Point defects in crystals that contain oxygen: maximum shift of a host atom, gap between filled and empty levels and maximum atomic spin moment

We report maximum shift of a host atom, gap between filled and empty levels and maximum atomic spin moment of 11 point defects in crystals that contain oxygen, all computed with PBE using VASP 6.6.1.

```json
[
  {"crystal": "Mg3Zn2CdO6", "crystal structure": "P3m1", "defect": "Mg vacancy (site 1 of 3), cell of 35 atoms", "max. shift of a host atom (Å)": 0.36, "gap between filled and empty levels (eV)": 0.00, "max. spin moment of an atom (μB)": 0.36},
  {"crystal": "ScInO3", "crystal structure": "R32", "defect": "Sc vacancy, cell of 39 atoms", "max. shift of a host atom (Å)": 0.32, "gap between filled and empty levels (eV)": 0.00, "max. spin moment of an atom (μB)": 0.40},
  {"crystal": "Mg2TiGeO6", "crystal structure": "R3", "defect": "F interstitial, cell of 41 atoms", "max. shift of a host atom (Å)": 0.28, "gap between filled and empty levels (eV)": 0.00, "max. spin moment of an atom (μB)": 0.17},
  {"crystal": "LaYAlGaO6", "crystal structure": "R3", "defect": "Ga vacancy, cell of 39 atoms", "max. shift of a host atom (Å)": 0.32, "gap between filled and empty levels (eV)": 0.00, "max. spin moment of an atom (μB)": 0.28},
  {"crystal": "MgZn3O4", "crystal structure": "Pm-3m", "defect": "Zn vacancy, cell of 31 atoms", "max. shift of a host atom (Å)": 0.15, "gap between filled and empty levels (eV)": 0.00, "max. spin moment of an atom (μB)": 0.12},
  {"crystal": "KBe2BO3F2", "crystal structure": "R32", "defect": "Be vacancy, cell of 35 atoms", "max. shift of a host atom (Å)": 0.40, "gap between filled and empty levels (eV)": 0.03, "max. spin moment of an atom (μB)": 0.31},
  {"crystal": "MgZnGeO4", "crystal structure": "I2_12_12_1", "defect": "Mg vacancy, cell of 27 atoms", "max. shift of a host atom (Å)": 0.28, "gap between filled and empty levels (eV)": 0.00, "max. spin moment of an atom (μB)": 0.28},
  {"crystal": "Mg4ZnO5", "crystal structure": "R-3m", "defect": "Zn vacancy, cell of 39 atoms", "max. shift of a host atom (Å)": 0.09, "gap between filled and empty levels (eV)": 0.00, "max. spin moment of an atom (μB)": 0.20},
  {"crystal": "Hf2VAlO8", "crystal structure": "I-4", "defect": "O vacancy (next to 1 V), cell of 23 atoms", "max. shift of a host atom (Å)": 0.35, "gap between filled and empty levels (eV)": 0.00, "max. spin moment of an atom (μB)": 1.24},
  {"crystal": "LiIO3", "crystal structure": "P6_3", "defect": "I vacancy, cell of 29 atoms", "max. shift of a host atom (Å)": 1.66, "gap between filled and empty levels (eV)": 1.11, "max. spin moment of an atom (μB)": 0.34},
  {"crystal": "GaAgO2", "crystal structure": "P6_3/mmc", "defect": "Ga vacancy, cell of 31 atoms", "max. shift of a host atom (Å)": 0.15, "gap between filled and empty levels (eV)": 0.00, "max. spin moment of an atom (μB)": 0.31}
]
```

Gap between filled and empty levels and maximum shift of a host atom tend to increase together across the table. The maximum shift of a host atom is largest for the I vacancy in LiIO3, at 1.66 Å, and smallest for the Zn vacancy in Mg4ZnO5, at 0.09 Å.